# Sheets that contain sulfur: effective electron mass, minimum direct gap and effective hole mass

The table below lists effective electron mass, minimum direct gap and effective hole mass for 8 sheets that contain sulfur, all calculated at the LDA level with GPAW with local orbitals. Before these calculations, all structures were relaxed with r2SCAN+D3(BJ).

| crystal | form | electron mass (mₑ) | minimum direct gap (eV) | hole mass (mₑ) |
|---|---|---|---|---|
| W2TeSe2S | single layer | 0.449 | 1.456 | 0.5 |
| Hf2SnS6 | single layer | 0.461 | 1.403 | 0.3 |
| HfPtSe2S2 | single layer | 0.389 | 0.883 | 0.3 |
| SnSeS | 2 layers | 0.328 | 1.173 | 0.7 |
| Sn2SeS3 | 2 layers | 0.349 | 1.036 | 0.5 |
| GaIn3Se3S | 2 layers | 0.173 | 1.025 | 2.3 |
| MoS2 | 3 layers | 0.445 | 1.559 | 0.8 |
| Mo2SeS3 | 2 layers | 0.478 | 1.212 | 1.1 |

Here, effective electron mass seems unrelated to effective hole mass.